### Crystals of two elements: longitudinal speed of sound and minimum optical phonon frequency

The table below lists the calculated longitudinal speed of sound and minimum optical phonon frequency of 8 crystals of two elements. All values were obtained with PET-OMat-S in UPET.

| crystal | longitudinal speed of sound (km/s) | min. optical phonon at Γ (cm⁻¹) |
|---|---|---|
| FeSi (P2_13) | 7.964 | 208 |
| Co3Ru (C2/m) | 5.274 | 115 |
| Al5Ni (P2/m) | 6.336 | 93 |
| PtAs2 (Pnnm) | 4.630 | 89 |
| Cd7Pb (P4/mmm) | 2.200 | 25 |
| Al2O3 (R-3c) | 10.544 | 291 |
| CoNi5 (C2/m) | 6.015 | 144 |
| SrCo2 (cubic Laves) | 3.691 | -63 |

As a rule, though not without exceptions, the longitudinal speed of sound rises with the minimum optical phonon frequency. The tendency does not hold everywhere. For Co3Ru, the minimum optical phonon frequency is 115 cm⁻¹, above the 93 cm⁻¹ of Al5Ni, but the longitudinal speed of sound of Co3Ru, 5.274 km/s, is lower than that of Al5Ni, 6.336 km/s. The longitudinal speed of sound ranges from 2.200 km/s for Cd7Pb to 10.544 km/s for Al2O3.

Where the table lists a negative phonon frequency, the value is in fact imaginary. The structure in this form is therefore not stable.